For 19 crystals that contain silver, the density, density of states near the Fermi level and formation energy have been calculated with PBEsol, using SIESTA. The results are collected in the table below.

\begin{tabular}{lrrr}
\hline
crystal & density (g/cm³) & DOS within 0.2 eV of the Fermi level (states/eV per atom) & formation energy (eV/atom) \\
\hline
Ag2Br3 (R-3c) & 5.876 & 1.08 & -0.4470 \\
CoNi3Ag2Sn2 (Pm) & 9.981 & 0.83 & 0.0902 \\
AgW2 (Fmmm) & 16.320 & 0.70 & 0.4161 \\
InNiAg (P6\_3/mmc) & 9.603 & 0.51 & 0.1747 \\
AgSn2Pb2 (Ccc2) & 9.281 & 0.49 & 0.0430 \\
Li2Ag4O3 (P-3m1) & 7.238 & 0.47 & -0.5149 \\
Ni2Cu3AgSn2 (Amm2) & 9.655 & 0.44 & -0.0013 \\
InNiAgAu (F-43m) & 12.440 & 0.44 & 0.0115 \\
NiAg4PdSn2 (Pm) & 10.313 & 0.42 & -0.0672 \\
NiCu4Ag (Cm) & 9.645 & 0.41 & 0.1051 \\
YAg2 (I4/mmm) & 8.223 & 0.41 & -0.3485 \\
Cu4AgSn (F-43m) & 9.522 & 0.39 & 0.0020 \\
NiCuAgBi (F-43m) & 10.990 & 0.36 & 0.3394 \\
Ag3Bi (P-6m2) & 10.691 & 0.36 & 0.1977 \\
CuAg7 (Fm-3m) & 10.568 & 0.28 & 0.0490 \\
LiAg5Sn2 (Pm) & 8.969 & 0.26 & -0.1434 \\
GaAg6Sb (Pmm2) & 9.888 & 0.26 & -0.0030 \\
Li2NbAgO4 (P-6m2) & 4.525 & 0.19 & -1.6692 \\
CaAg2SiO4 (I-42m) & 5.452 & 0.03 & -1.8533 \\
\hline
\end{tabular}

Crystals with a higher formation energy tend to have a higher density as well, although the relation is not strict. The comparison of InNiAg with InNiAgAu runs against this tendency. Although the formation energy of InNiAg is higher, at 0.1747 eV/atom compared with 0.0115 eV/atom, its density of 9.603 g/cm³ is lower than the 12.440 g/cm³ of InNiAgAu. The values of density are bounded by those of AgW2 and Li2NbAgO4, at 16.320 g/cm³ and 4.525 g/cm³ respectively.